For 13 crystals of space group P-43m, maximum zone-centre phonon frequency without LO shift, Poisson's ratio and Young's modulus were calculated with PBE using VASP and are tabulated below.

```json
[
  {"crystal": "Ge3C5", "max. phonon at Γ, no LO shift (cm⁻¹)": 809.5, "Poisson's ratio": 0.18, "Young's modulus (GPa)": 400},
  {"crystal": "GaAl3N4", "max. phonon at Γ, no LO shift (cm⁻¹)": 691.8, "Poisson's ratio": 0.25, "Young's modulus (GPa)": 288},
  {"crystal": "Si7Ge", "max. phonon at Γ, no LO shift (cm⁻¹)": 490.3, "Poisson's ratio": 0.21, "Young's modulus (GPa)": 148},
  {"crystal": "In4PN3", "max. phonon at Γ, no LO shift (cm⁻¹)": 467.6, "Poisson's ratio": 0.31, "Young's modulus (GPa)": 110},
  {"crystal": "Si3Sn5", "max. phonon at Γ, no LO shift (cm⁻¹)": 316.1, "Poisson's ratio": 0.24, "Young's modulus (GPa)": 77},
  {"crystal": "AlIn3As4", "max. phonon at Γ, no LO shift (cm⁻¹)": 308.6, "Poisson's ratio": 0.28, "Young's modulus (GPa)": 61},
  {"crystal": "ZnCd3S4", "max. phonon at Γ, no LO shift (cm⁻¹)": 282.6, "Poisson's ratio": 0.34, "Young's modulus (GPa)": 54},
  {"crystal": "ZnCd3Se4", "max. phonon at Γ, no LO shift (cm⁻¹)": 180.3, "Poisson's ratio": 0.34, "Young's modulus (GPa)": 47},
  {"crystal": "Cd4Te3Se", "max. phonon at Γ, no LO shift (cm⁻¹)": 152.9, "Poisson's ratio": 0.35, "Young's modulus (GPa)": 36},
  {"crystal": "NaSrIn3P4", "max. phonon at Γ, no LO shift (cm⁻¹)": 346.5, "Poisson's ratio": 0.36, "Young's modulus (GPa)": 36},
  {"crystal": "Na3LiCl4", "max. phonon at Γ, no LO shift (cm⁻¹)": 295.4, "Poisson's ratio": 0.40, "Young's modulus (GPa)": 11},
  {"crystal": "Na3LiBr4", "max. phonon at Γ, no LO shift (cm⁻¹)": 271.4, "Poisson's ratio": 0.39, "Young's modulus (GPa)": 10},
  {"crystal": "Na3LiI4", "max. phonon at Γ, no LO shift (cm⁻¹)": 252.4, "Poisson's ratio": 0.40, "Young's modulus (GPa)": 7}
]
```

- The maximum zone-centre phonon frequency without LO shift ranges from 152.9 cm⁻¹ for Cd4Te3Se to 809.5 cm⁻¹ for Ge3C5.
- A higher maximum zone-centre phonon frequency without LO shift tends to go with a higher Young's modulus, with some exceptions.
- Na3LiCl4 is an exception: its maximum zone-centre phonon frequency without LO shift is higher than that of ZnCd3Se4 (295.4 cm⁻¹ against 180.3 cm⁻¹), yet its Young's modulus is lower (11 GPa against 47 GPa).
- Likewise, NaSrIn3P4 has a higher maximum zone-centre phonon frequency without LO shift than ZnCd3S4 (346.5 cm⁻¹ against 282.6 cm⁻¹), and its Young's modulus (36 GPa) is nonetheless lower than that of ZnCd3S4 (54 GPa).
- With only one element changing down its group, the maximum zone-centre phonon frequency without LO shift decreases throughout: Na3LiCl4 295.4 cm⁻¹, Na3LiBr4 271.4 cm⁻¹, Na3LiI4 252.4 cm⁻¹.